Calculated mean nearest-neighbour distance, Young's modulus, elastic constant C44 and transverse speed of sound of crystals that contain barium

Calculated values of the mean nearest-neighbour distance, Young's modulus, elastic constant C44 and transverse speed of sound for 20 crystals that contain barium are summarized below. The calculations used MACE-MPA-0 as implemented in MACE 0.3.16.

```
crystal       structure  mean nearest-neighbour distance (Å)  Young's modulus (GPa)  C44 (GPa)  transverse speed of sound (km/s)
BaSrZr2O6         Fm-3m                               2.2885                    219         74                               4.0
BaNaNbSnO6        F-43m                               2.1982                    215         78                               3.9
Ba2ScTaO6        P4/mmm                               2.1940                    226         87                               3.6
BaSr2Hf3O9        P-3m1                               2.2409                    242        106                               3.6
BaSrNb2O6         Fm-3m                               2.2279                    190         55                               3.5
BaMg2P2           P-3m1                               2.7586                     96         46                               3.4
Ba2YNbO6          Fm-3m                               2.2491                    175         59                               3.4
BaLi2MgAs2O8        P-3                               1.8744                    120         48                               3.3
Ba2TaGaO6         Fm-3m                               2.1957                    199        103                               3.2
PaBa2YO6          Fm-3m                               2.3798                    153         54                               3.0
Ba2SrRu3O9       P4/mmm                               2.1731                    159         70                               3.0
Ba2GaOsO6         Fm-3m                               2.1866                    165         83                               2.8
BaSc2Si2O8        P-3c1                               1.7783                     66         22                               2.8
BaNb2PbO6         Fm-3m                               2.2415                    152         44                               2.8
Ba2TaSbO6        P4/mmm                               2.2445                    140         42                               2.8
PaBa2NdO6         Fm-3m                               2.3993                    129         37                               2.7
BaPbSO2          P4/mmm                               2.4867                     69         17                               2.0
Ba2ZnHgO4        P4/mmm                               2.1979                     62         15                               1.9
BaMgGa           P4/nmm                               3.1318                     35         17                               1.8
BaCa3             Fm-3m                               3.9204                     16         15                               1.6
```

The 17 crystals that contain oxygen have a mean elastic constant C44 of 58 GPa, the others one of 26 GPa. Crystals with a higher Young's modulus tend to have a higher elastic constant C44 as well, although the trend is not strict. An example that departs from the trend is BaSrZr2O6. Its Young's modulus of 219 GPa lies above the 199 GPa of Ba2TaGaO6, yet its elastic constant C44 is lower: 74 GPa against 103 GPa.